The ionisation energy, electron affinity and mean nearest-neighbour distance given here for 6 films that contain aluminium came from PBE calculations run in Quantum ESPRESSO.

```json
[
  {"crystal": "AlFeF5(100)", "crystal structure": "Immm", "film": "9.0 Å", "ionisation energy (eV)": 4.541, "electron affinity (eV)": 4.5, "mean nearest-neighbour distance (Å)": 1.828},
  {"crystal": "Al2InP2N(010)", "crystal structure": "–", "film": "12 Å, N at the surface", "ionisation energy (eV)": 4.796, "electron affinity (eV)": 4.3, "mean nearest-neighbour distance (Å)": 2.233},
  {"crystal": "AlSb(110)", "crystal structure": "zinc blende", "film": "13.2 Å", "ionisation energy (eV)": 4.824, "electron affinity (eV)": 4.1, "mean nearest-neighbour distance (Å)": 2.682},
  {"crystal": "AlIn3P4(010)", "crystal structure": "Cm", "film": "4.1 Å", "ionisation energy (eV)": 5.560, "electron affinity (eV)": 3.6, "mean nearest-neighbour distance (Å)": 2.418},
  {"crystal": "ScAlO3(001)", "crystal structure": "C2/m", "film": "12.8 Å", "ionisation energy (eV)": 6.064, "electron affinity (eV)": 2.2, "mean nearest-neighbour distance (Å)": 1.929},
  {"crystal": "LaScAl2O6(100)", "crystal structure": "Imm2", "film": "8.0 Å", "ionisation energy (eV)": 6.226, "electron affinity (eV)": 3.2, "mean nearest-neighbour distance (Å)": 1.963}
]
```

LaScAl2O6(100) came out with the highest ionisation energy (6.226 eV), while AlFeF5(100) had the lowest (4.541 eV). Where the ionisation energy was higher, the electron affinity was mostly smaller. An example that did not follow was LaScAl2O6(100) against ScAlO3(001). The ionisation energy was 6.226 eV for LaScAl2O6(100) and 6.064 eV for ScAlO3(001), yet the electron affinity of LaScAl2O6(100) (3.2 eV) was larger than that of ScAlO3(001) (2.2 eV).